### Crystals of space group Im-3 with their calculated minimum optical phonon frequency, lattice parameter a and maximum zone-centre phonon frequency without LO shift

This table gives calculated minimum optical phonon frequency, lattice parameter a and maximum zone-centre phonon frequency without LO shift for 15 crystals of space group Im-3. The method is MACE-MPA-0, and the calculations were done in MACE 0.3.16.

```
crystal      min. optical phonon at Γ (cm⁻¹)   a (Å)  max. phonon at Γ, no LO shift (cm⁻¹)
Zr4Zn3SnO12                          −122.21  7.9489                                 688.2
SrCu7O12                              123.87  7.3966                                 501.9
LaRu4P12                               82.79  8.1096                                 409.8
Hf4Hg3SnO12                           −99.90  8.1184                                 711.6
V4Mn3PbO12                           −236.00  7.5941                                 443.9
Mg3Hf4SnO12                          −120.20  7.8518                                 732.9
Hf4Cd3SnO12                          −110.17  8.0622                                 730.6
SrV4Mn3O12                           −269.15  7.5775                                 418.3
NbAl12                                126.85  7.6028                                 308.4
YOs4P12                                32.23  8.0859                                 429.9
EuRu4P12                               57.91  8.1036                                 408.1
TaAl12                                126.14  7.5927                                 314.1
MgV4Mn3O12                           −242.86  7.4854                                 465.7
CeRu4P12                               83.49  8.0756                                 411.5
Hf4Zn3SnO12                           −97.48  7.8666                                 718.3
```

No clear trend links the lattice parameters a to the minimum optical phonon frequencies in these data. The mean lattice parameter a is 8.0937 Å for the 4 crystals that contain phosphorus and 7.7361 Å for all others. Replacing one element by the next one down its group raises the lattice parameter a each time: Hf4Zn3SnO12 7.8666 Å, Hf4Cd3SnO12 8.0622 Å, Hf4Hg3SnO12 8.1184 Å. The lattice parameter a is largest for Hf4Hg3SnO12, at 8.1184 Å, and smallest for SrCu7O12, at 7.3966 Å.

In the phonon table, imaginary frequencies are given as negative numbers. A structure with such a frequency is not stable in this form. These are calculated crystals, and the calculations do not show that all of them can be made. Some have never existed outside of paper.